The table summarizes LDA results from SIESTA for the maximum zone-centre phonon frequency without LO shift and volume per atom of 13 crystals of two elements.

```json
[
  {"crystal": "BN (P-6m2)", "max. phonon at Γ, no LO shift (cm⁻¹)": 1423, "volume per atom (Å³)": 8.4},
  {"crystal": "SiO2 (Fd-3m)", "max. phonon at Γ, no LO shift (cm⁻¹)": 1183, "volume per atom (Å³)": 17.0},
  {"crystal": "Bi2O3 (Fd-3m)", "max. phonon at Γ, no LO shift (cm⁻¹)": 585, "volume per atom (Å³)": 16.9},
  {"crystal": "ZrB (rock salt)", "max. phonon at Γ, no LO shift (cm⁻¹)": 458, "volume per atom (Å³)": 14.1},
  {"crystal": "LiAl3 (Cu3Au type)", "max. phonon at Γ, no LO shift (cm⁻¹)": 382, "volume per atom (Å³)": 15.6},
  {"crystal": "NbAl3 (I4/mmm)", "max. phonon at Γ, no LO shift (cm⁻¹)": 370, "volume per atom (Å³)": 15.3},
  {"crystal": "ScNi2 (cubic Laves)", "max. phonon at Γ, no LO shift (cm⁻¹)": 364, "volume per atom (Å³)": 12.7},
  {"crystal": "VSe2 (CdI2 type)", "max. phonon at Γ, no LO shift (cm⁻¹)": 358, "volume per atom (Å³)": 18.4},
  {"crystal": "Ge3Sn (Cmcm)", "max. phonon at Γ, no LO shift (cm⁻¹)": 270, "volume per atom (Å³)": 25.5},
  {"crystal": "CaSe2 (I4/mmm)", "max. phonon at Γ, no LO shift (cm⁻¹)": 234, "volume per atom (Å³)": 23.9},
  {"crystal": "TaTe2 (P6_3/mmc)", "max. phonon at Γ, no LO shift (cm⁻¹)": 220, "volume per atom (Å³)": 25.2},
  {"crystal": "InCd3 (Cu3Au type)", "max. phonon at Γ, no LO shift (cm⁻¹)": 143, "volume per atom (Å³)": 20.9},
  {"crystal": "SnSe (rock salt)", "max. phonon at Γ, no LO shift (cm⁻¹)": 53, "volume per atom (Å³)": 26.3}
]
```

Of all entries, SnSe shows the largest volume per atom, 26.3 Å³, and BN the smallest, 8.4 Å³. The maximum zone-centre phonon frequency without LO shift and the volume per atom tend to run counter to each other, with a higher maximum zone-centre phonon frequency without LO shift generally accompanied by a smaller volume per atom. Not every crystal follows this pattern. Compare SiO2 and ScNi2, whose maximum zone-centre phonon frequency without LO shift values are 1183 cm⁻¹ and 364 cm⁻¹, respectively. Although the maximum zone-centre phonon frequency without LO shift of SiO2 is higher, its volume per atom (17.0 Å³) is larger than that of ScNi2 (12.7 Å³). The 3 crystals that contain selenium have a mean volume per atom of 22.9 Å³, compared with 17.2 Å³ for the rest.